Calculations with r2SCAN+D3(BJ) in VASP 6.6.1 gave band gap and mean nearest-neighbour distance for 7 crystals of two elements, as tabulated below.

| crystal | structure | band gap (eV) | mean nearest-neighbour distance (Å) |
|---|---|---|---|
| FeO4 | C2/c | 0.769 | 1.5920 |
| GaN | zinc blende | 2.179 | 1.9457 |
| BeS | NiAs type | 1.790 | 2.2990 |
| NbCl5 | I4/m | 1.963 | 2.3385 |
| HgS | wurtzite | 0.000 | 2.5556 |
| InAs | zinc blende | 0.161 | 2.6325 |
| LaTe2 | Pmmn | 0.000 | 3.2818 |

Band gap and mean nearest-neighbour distance tend to move in opposite directions: where band gap is larger, mean nearest-neighbour distance is usually smaller. NbCl5 and FeO4 run against this tendency. NbCl5 has the larger band gap, 1.963 eV against 0.769 eV, yet its mean nearest-neighbour distance is larger: 2.3385 Å against 1.5920 Å.